**Computed degree of spin polarisation near the Fermi level and lattice parameter a of crystals with the half-Heusler structure**

Computed values of the degree of spin polarisation near the Fermi level and lattice parameter a are given for 8 crystals with the half-Heusler structure. We used r2SCAN within VASP. The calculations do not produce the mean atomic mass. We obtain it from the formula of each crystal.

| crystal | degree of spin polarisation (%) | mean atomic mass (u) | a (Å) |
|---|---|---|---|
| HfCoSi | 72.12 | 88.50 | 5.746 |
| TmNiP | 95.88 | 86.20 | 5.882 |
| MnAuSi | 47.08 | 93.33 | 5.987 |
| TiCuMo | 52.81 | 69.12 | 5.994 |
| TmNiAs | 95.03 | 100.85 | 6.020 |
| MnHgSi | 5.74 | 94.54 | 6.243 |
| TmNiSb | 93.40 | 116.46 | 6.299 |
| TmNiBi | 92.45 | 145.53 | 6.439 |

In this set, the degree of spin polarisation near the Fermi level does not follow the mean atomic mass in any clear way. Among these crystals, the degree of spin polarisation near the Fermi level is highest for TmNiP (95.88 %). It is lowest for MnHgSi (5.74 %). MnAuSi and MnHgSi have nearly the same mean atomic mass, at 93.33 u and 94.54 u. Their degrees of spin polarisation near the Fermi level differ clearly, at 47.08 % and 5.74 %.